For 18 crystals that contain oxygen, band gaps were calculated with PBE0+D3(BJ) in the unnamed plane-wave code and are tabulated below. Structures were relaxed beforehand with PBEsol. Unlike the other columns, the mean atomic mass is fixed by the formula alone.

| crystal | structure | band gap (eV) | mean atomic mass (u) |
|---|---|---|---|
| Cu2O | Pn-3m | 2.9 | 47.7 |
| Sr2ZrSnO6 | P4/mmm | 5.1 | 48.1 |
| SrZrO3 | cubic perovskite | 5.7 | 45.4 |
| SiGeO4 | P2_1/c | 4.8 | 27.5 |
| TiSi3Sn2O12 | P2 | 6.0 | 31.2 |
| BaSrTi2O6 | R3m | 4.4 | 41.7 |
| BaSr3Zr2Sn2O12 | I4mm | 5.1 | 50.6 |
| LuYTa2O8 | C2 | 6.4 | 62.8 |
| Ba3SrZr2Sn2O12 | I4mm | 4.9 | 55.6 |
| BaCaHf2O6 | Pm | 5.9 | 63.0 |
| Nb2O5 | Pmmn | 4.3 | 38.0 |
| ScAl2BiO6 | P2_1/c | 3.7 | 40.4 |
| YScTa2O8 | C2 | 6.2 | 52.0 |
| LaScAl2O6 | P2_1/c | 5.9 | 33.4 |
| MgZn3O4 | P-4m2 | 3.6 | 35.6 |
| YScAl2O6 | P2_1/c | 5.7 | 28.4 |
| BaSrZrSnO6 | I4/mmm | 5.0 | 53.1 |
| Sr2TiSnO6 | I4/m | 5.5 | 43.8 |

Band gap and mean atomic mass show no clear relation in this table. Extremes of band gap: LuYTa2O8 at 6.4 eV and Cu2O at 2.9 eV. Similar band gap (6.0 eV for TiSi3Sn2O12, 5.9 eV for BaCaHf2O6) does not imply similar mean atomic mass here: 31.2 u against 63.0 u.